### Crystals of two elements: computed density of states near the Fermi level and Fermi velocity

We calculated the density of states near the Fermi level and Fermi velocity of 14 crystals of two elements. The method was LDA, and the program was FLEUR. The results are in the table. Before these calculations, the structures were relaxed with PBEsol.

```
crystal,structure,DOS within 0.2 eV of the Fermi level (states/eV per atom),mean Fermi velocity (×10⁵ m/s)
ScH2,fluorite,0.2,5.5
LiAg2,P6/mmm,0.3,11.1
HgS,rock salt,0.5,5.9
CoSi,zinc blende,0.5,5.9
W3Mo,Cmmm,0.5,7.4
Ti2S,CdI2 type,0.6,2.2
Nb3Sn,Cu3Au type,1.0,3.1
AlFe,CsCl type,1.1,3.2
Mn3Ge,Cu3Au type,1.2,1.9
HfPb,CsCl type,1.2,3.4
SrCa,R-3m,1.3,2.7
PdIr,R-3m,1.3,4.5
NiMo2,I4/mmm,1.5,2.0
Fe2Ni,CdI2 type,1.6,2.4
```

- The Fermi velocity was highest for LiAg2 (11.1 ×10⁵ m/s) and lowest for Mn3Ge (1.9 ×10⁵ m/s).
- A higher Fermi velocity generally went with a lower density of states near the Fermi level. This was a tendency, not a strict rule.
- The tendency failed for PdIr and Ti2S. PdIr had a higher Fermi velocity (4.5 ×10⁵ m/s against 2.2 ×10⁵ m/s). But its density of states near the Fermi level of 1.3 states/eV per atom was higher than the 0.6 states/eV per atom of Ti2S.